Worked example: distance to the site's neighbours, density of states near the Fermi level and substitution energy for zirconium-doped crystals that contain silicon

We consider 12 zirconium-doped crystals that contain silicon. For each of them, distance to the site's neighbours, density of states near the Fermi level and substitution energy were calculated with PBE, using the unnamed plane-wave code.

```
crystal     crystal structure                      defect  mean distance to neighbours (Å)  DOS within 0.4 eV of the Fermi level (states/eV per atom)  substitution energy (eV)
Ti2CoNiSi8               Cmmm  Zr-doped, cell of 24 atoms                             2.74                                                      0.377                     -0.06
WSiGe                    Pmmn  Zr-doped, cell of 24 atoms                             2.76                                                      0.255                     -0.92
W2MoSi6                  Fmmm  Zr-doped, cell of 27 atoms                             2.69                                                      0.214                      0.30
HfTiSi4                  Amm2  Zr-doped, cell of 54 atoms                             2.79                                                      0.280                     -0.29
HfTi7Si8                   Pm  Zr-doped, cell of 32 atoms                             2.70                                                      0.410                     -0.12
Ti2TaVSi4                Pmm2  Zr-doped, cell of 32 atoms                             2.88                                                      0.587                     -0.30
Ti2Si3Ge                   C2  Zr-doped, cell of 36 atoms                             2.78                                                      0.362                      0.12
TiSi                     Cmmm  Zr-doped, cell of 32 atoms                             2.84                                                      0.628                      0.13
Ti3TaSi4                 Pmmm  Zr-doped, cell of 32 atoms                             2.85                                                      0.610                     -0.48
TiTaSi4                  F222  Zr-doped, cell of 36 atoms                             2.90                                                      0.281                      0.14
HfSi                     Pnma  Zr-doped, cell of 32 atoms                             2.77                                                      0.287                     -0.27
HfTi3Si3Ge                 Pm  Zr-doped, cell of 32 atoms                             2.75                                                      0.402                     -0.29
```

Does the substitution energy follow the density of states near the Fermi level? For these crystals, no clear pattern emerges. The substitution energy ranges from -0.92 eV for Zr-doped WSiGe to 0.30 eV for Zr-doped W2MoSi6. So Zr-doped W2MoSi6 has the highest value, and Zr-doped WSiGe has the lowest.

Every defect in this exercise is neutral. The defect energies are taken relative to the pure elements.